### Computed minimum direct gaps for crystals that contain silver

This entry records the minimum direct gaps of 7 crystals that contain silver. The values came from PBE0@PBE calculations run in GPAW. Before these runs, the structures had been relaxed using LDA. The column for mean atomic mass came from the chemical formula alone, not from any calculation.

```
crystal             minimum direct gap (eV)  mean atomic mass (u)
LiAgS (Cmcm)                          3.536                    49
Cs2YAgF6 (Fm-3m)                      6.457                    58
TaAg3Sb2O9 (P-3m1)                    4.012                    59
YInAg2S4 (I-4)                        3.271                    68
YInAg2Se4 (I-4)                       2.724                    92
Ag2Se (Pn-3m)                         3.335                    98
YInAg2Te4 (I-4)                       2.592                   116
```

The largest minimum direct gap in the table was found for Cs2YAgF6, at 6.457 eV. The smallest minimum direct gap was that of YInAg2Te4, at 2.592 eV. The table showed a tendency for the minimum direct gap to be smaller in crystals whose mean atomic mass was higher. Cs2YAgF6 and LiAgS were one exception. Although Cs2YAgF6 had the higher mean atomic mass (58 u, against 49 u for LiAgS), its minimum direct gap of 6.457 eV was larger than the 3.536 eV of LiAgS. The minimum direct gap decreased steadily down the group: YInAg2S4 3.271 eV, YInAg2Se4 2.724 eV, YInAg2Te4 2.592 eV.